**Crystals that contain molybdenum, with calculated Fermi velocities**

The following 9 crystals that contain molybdenum were calculated with LDA in SIESTA, and the table reports their Fermi velocities. Before these calculations, all structures were relaxed with r2SCAN. The mean atomic mass column follows from the formula of each crystal and is included for reference.

| crystal | mean atomic mass (u) | mean Fermi velocity (×10⁵ m/s) |
|---|---|---|
| NbMoSiC (R3m) | 57.24 | 3.46 |
| RuMoSi (half-Heusler) | 75.03 | 3.60 |
| MoGe2 (I4/mmm) | 80.40 | 3.91 |
| CuRuWMo (Pmm2) | 111.10 | 3.95 |
| RuMoN2 (R-3m) | 56.26 | 4.65 |
| AlMo (Cmme) | 61.47 | 4.84 |
| HfMoC2 (R-3m) | 74.62 | 5.13 |
| TiMoCN (R3m) | 42.46 | 5.23 |
| WMo (Cmmm) | 139.90 | 7.72 |

Of all entries, WMo shows the highest Fermi velocity (7.72 ×10⁵ m/s). At the other end stands NbMoSiC, with 3.46 ×10⁵ m/s. Comparing the mean atomic mass with the Fermi velocity across the table reveals no consistent pattern.